Calculated density of states near the Fermi level and degree of spin polarisation near the Fermi level of crystals of space group P4/mmm that contain manganese

Calculations with PBEsol in FLEUR have now been completed for 15 crystals of space group P4/mmm that contain manganese, and the table presents the resulting density of states near the Fermi level and degree of spin polarisation near the Fermi level. Unlike the other columns, the mean atomic mass was not calculated but derived from the formula.

| crystal | DOS within 0.2 eV of the Fermi level (states/eV per atom) | degree of spin polarisation (%) | mean atomic mass (u) |
|---|---|---|---|
| Mn5Co4Ni | 0.863 | 63.5 | 56.91 |
| MnFe2Co | 1.103 | 9.3 | 56.39 |
| MnCo7 | 1.455 | 20.4 | 58.43 |
| Mn3Zn4Mo | 0.559 | 12.1 | 65.29 |
| MnFe5Co4 | 0.936 | 21.0 | 56.99 |
| MnCo | 1.189 | 24.9 | 56.94 |
| MnNiO2 | 0.643 | 20.0 | 36.41 |
| Mn3Zn4W | 0.548 | 13.7 | 76.27 |
| Mn2ZnNi | 0.673 | 48.1 | 58.49 |
| LaMg2Mn | 1.026 | 12.8 | 60.61 |
| Mn3Cu5Ag2 | 0.591 | 52.9 | 69.83 |
| MnAl2 | 0.591 | 1.0 | 36.30 |
| LaMnZn2 | 0.771 | 13.8 | 81.15 |
| MnZn2 | 0.777 | 54.4 | 61.90 |
| MnFe3Pt2 | 0.864 | 23.4 | 102.11 |

The degree of spin polarisation near the Fermi level ranges from 1.0 % for MnAl2 to 63.5 % for Mn5Co4Ni. No clear relation between mean atomic mass and degree of spin polarisation near the Fermi level is apparent in this table. MnCo7 and Mn2ZnNi have nearly the same mean atomic mass (58.43 u and 58.49 u) but clearly different values of degree of spin polarisation near the Fermi level (20.4 % and 48.1 %).